Table: Fermi velocity and density of states near the Fermi level for crystals that contain gold

The table lists Fermi velocity and density of states near the Fermi level for 6 crystals that contain gold, calculated with PBEsol+SOC in FLEUR MaX-R8.1. All structures were relaxed with r2SCAN before these calculations. The formula alone fixes the mean atomic mass, so no calculation enters that column.

| crystal | mean atomic mass (u) | mean Fermi velocity (×10⁵ m/s) | DOS within 0.2 eV of the Fermi level (states/eV per atom) |
|---|---|---|---|
| AuPd3 (I4/mmm) | 129.1 | 2.38 | 1.6 |
| AuPt3 (I4/mmm) | 195.6 | 2.85 | 1.2 |
| AuSn (CsCl type) | 157.8 | 12.13 | 0.4 |
| AlAu (R-3m) | 112.0 | 10.17 | 0.4 |
| Cu3Au (I4/mmm) | 96.9 | 9.89 | 0.3 |
| Ag3Au (I4/mmm) | 130.1 | 12.36 | 0.3 |

Sorting by density of states near the Fermi level roughly reverses the order by Fermi velocity: the higher the density of states near the Fermi level, the lower the Fermi velocity, on the whole. Compare AuSn with Cu3Au: the density of states near the Fermi level of AuSn is higher at 0.4 states/eV per atom (against 0.3 states/eV per atom), but its Fermi velocity of 12.13 ×10⁵ m/s is higher than the 9.89 ×10⁵ m/s of Cu3Au.